# Crystals that contain oxygen: calculated elastic constant C13, elastic constant C12, maximum atomic spin moment and elastic constant C33

For 7 crystals that contain oxygen, the elastic constant C13, elastic constant C12, maximum atomic spin moment and elastic constant C33 were calculated with PBE, using the unnamed plane-wave code, and are summarised in the table.

```
crystal   structure  C13 (GPa)  C12 (GPa)  max. spin moment of an atom (μB)  C33 (GPa)
MoO2       P4_2/mnm        176     206.98                               1.1      454.9
HfCoO3          R-3         97     161.97                               2.5      210.9
HfNiO3          R-3         98     156.01                               1.6      218.9
Mn2NiO3       P-3m1        116     137.30                               4.0      209.2
CoO            R-3m        173     113.44                               2.3      369.9
FeAgC2O6        R-3         46      62.60                               3.8       66.2
CrWO6        P4/mmm         54      54.50                               0.1      515.6
```

Crystals with a higher elastic constant C33 tend to have a smaller maximum atomic spin moment, though not without exceptions. An exception is seen for Mn2NiO3 and FeAgC2O6: Mn2NiO3 has the higher elastic constant C33 of the two (209.2 GPa against 66.2 GPa), yet its maximum atomic spin moment is larger (4.0 μB against 3.8 μB). The maximum atomic spin moment is largest for Mn2NiO3, with 4.0 μB, and smallest for CrWO6, with 0.1 μB.